**Density, bulk modulus, Young's modulus and linear thermal expansion coefficient at 300 K of selected crystals of two elements**

The following table summarizes calculated density, bulk modulus, Young's modulus and linear thermal expansion coefficient at 300 K for 6 crystals of two elements. The calculations employed PET-OMAD-S as implemented in UPET 0.3.1.

| crystal | structure | density (g/cm³) | bulk modulus (GPa) | Young's modulus (GPa) | linear thermal expansion at 300 K (×10⁻⁶/K) |
|---|---|---|---|---|---|
| Na2Se | antifluorite | 2.66 | 23.3 | 34.69 | 32 |
| RhTe | NiAs type | 9.72 | 134.6 | 100.96 | 13 |
| SiGe | P3m1 | 3.93 | 76.1 | 113.97 | 4 |
| Pd3Rh | Cu3Au type | 12.28 | 209.6 | 192.13 | 11 |
| Mn3Fe | Cu3Au type | 8.96 | 279.6 | 324.58 | 10 |
| PtRu | P4/mmm | 17.42 | 301.4 | 413.34 | 8 |

With some exceptions, the crystals with a higher bulk modulus also show a higher density. A counterexample is given by Mn3Fe and RhTe. With a bulk modulus of 279.6 GPa, Mn3Fe exceeds RhTe (134.6 GPa) in this respect, but its density, 8.96 g/cm³, is lower than the 9.72 g/cm³ found for RhTe.